Volume per atom and elastic constant C12 calculated for crystals of three elements

For 12 crystals of three elements we have calculated the volume per atom and elastic constant C12 with MACE-MPA-0, using MACE 0.3.16, and the results are collected in the following table.

<table>
<tr><th>crystal</th><th>volume per atom (Å³)</th><th>C12 (GPa)</th></tr>
<tr><td>MgCo2O3 (P3m1)</td><td>12.34</td><td>123.1</td></tr>
<tr><td>Mn2Ni3Ag3 (P-4m2)</td><td>14.39</td><td>116.9</td></tr>
<tr><td>HfPbO3 (P4/mbm)</td><td>14.23</td><td>109.6</td></tr>
<tr><td>Zn3CdO4 (P4/mmm)</td><td>11.16</td><td>98.9</td></tr>
<tr><td>TaSiC2 (P-4m2)</td><td>12.11</td><td>76.9</td></tr>
<tr><td>AlIn5Pt3 (P3m1)</td><td>21.89</td><td>70.5</td></tr>
<tr><td>In6P5N (P31m)</td><td>24.26</td><td>59.2</td></tr>
<tr><td>CoAuSn (I4/mmm)</td><td>17.57</td><td>52.2</td></tr>
<tr><td>SiGePb (P3m1)</td><td>27.98</td><td>39.0</td></tr>
<tr><td>Al3SbAs2 (I-4m2)</td><td>25.26</td><td>31.1</td></tr>
<tr><td>NbAlTe2 (P-3m1)</td><td>24.25</td><td>16.4</td></tr>
<tr><td>CsCdBr3 (cubic perovskite)</td><td>35.97</td><td>14.1</td></tr>
</table>

The volume per atom spans a range from 11.16 Å³ for Zn3CdO4 up to 35.97 Å³ for CsCdBr3. As a broad tendency, the crystals with the larger volume per atom are those with the lower elastic constant C12, but the tendency admits exceptions.

The tendency does not hold for Mn2Ni3Ag3 and TaSiC2. Here the crystal with the larger volume per atom, Mn2Ni3Ag3 (14.39 Å³ against 12.11 Å³), has the higher elastic constant C12: 116.9 GPa against 76.9 GPa. In volume per atom, MgCo2O3 and TaSiC2 are almost alike, at 12.34 Å³ and 12.11 Å³. In elastic constant C12 they are not: MgCo2O3 has 123.1 GPa, TaSiC2 has 76.9 GPa. It is useful to split the table. The 3 crystals that contain oxygen average 12.58 Å³ in volume per atom, while the others average 22.63 Å³.